# Maximum gap near the Fermi level, distance to the site's neighbours and change in volume per atom for a set of point defects in crystals that contain titanium

The table below lists the maximum gap near the Fermi level, distance to the site's neighbours and change in volume per atom of 10 point defects in crystals that contain titanium, calculated with PBEsol in VASP.

```json
[
  {"crystal": "TiMnO3", "crystal structure": "R3c", "defect": "Ni-doped, cell of 40 atoms", "max. gap near the Fermi level (eV)": 0.390, "mean distance to neighbours (Å)": 2.07, "change in volume (%)": -0.8},
  {"crystal": "TiNiSn", "crystal structure": "half-Heusler", "defect": "Nb-doped, cell of 24 atoms", "max. gap near the Fermi level (eV)": 0.504, "mean distance to neighbours (Å)": 2.53, "change in volume (%)": 0.4},
  {"crystal": "TiPtSn", "crystal structure": "half-Heusler", "defect": "Sc-doped, cell of 24 atoms", "max. gap near the Fermi level (eV)": 0.697, "mean distance to neighbours (Å)": 2.73, "change in volume (%)": 1.1},
  {"crystal": "BaSrZrTiO6", "crystal structure": "F-43m", "defect": "16.7% N", "max. gap near the Fermi level (eV)": 1.158, "mean distance to neighbours (Å)": 2.09, "change in volume (%)": 2.0},
  {"crystal": "Ba2TiSnO6", "crystal structure": "P4mm", "defect": "8.33% F", "max. gap near the Fermi level (eV)": 1.983, "mean distance to neighbours (Å)": 2.23, "change in volume (%)": 4.1},
  {"crystal": "SrTiO3", "crystal structure": "I4/mcm", "defect": "Ta-doped, cell of 40 atoms", "max. gap near the Fermi level (eV)": 2.068, "mean distance to neighbours (Å)": 1.97, "change in volume (%)": 1.3},
  {"crystal": "Ba2HfTiO6", "crystal structure": "Fm-3m", "defect": "K-doped, cell of 40 atoms", "max. gap near the Fermi level (eV)": 2.455, "mean distance to neighbours (Å)": 2.90, "change in volume (%)": -0.3},
  {"crystal": "Sr2HfTiO6", "crystal structure": "I4/m", "defect": "Nb-doped, cell of 40 atoms", "max. gap near the Fermi level (eV)": 2.588, "mean distance to neighbours (Å)": 2.00, "change in volume (%)": -0.4},
  {"crystal": "ZrTiSi2O8", "crystal structure": "Pm", "defect": "6.25% N", "max. gap near the Fermi level (eV)": 2.613, "mean distance to neighbours (Å)": 1.70, "change in volume (%)": 3.2},
  {"crystal": "Zr2HfTiO8", "crystal structure": "I-4", "defect": "La-doped, cell of 48 atoms", "max. gap near the Fermi level (eV)": 3.397, "mean distance to neighbours (Å)": 2.34, "change in volume (%)": 2.4}
]
```

The distance to the site's neighbours ranges from 1.70 Å for ZrTiSi2O8 with 6.25% N to 2.90 Å for K-doped Ba2HfTiO6. The distance to the site's neighbours does not follow the maximum gap near the Fermi level in any clear way in this set. Splitting the table helps here: 3 crystals contain tin, with a mean distance to the site's neighbours of 2.50 Å, while the other crystals average 2.15 Å.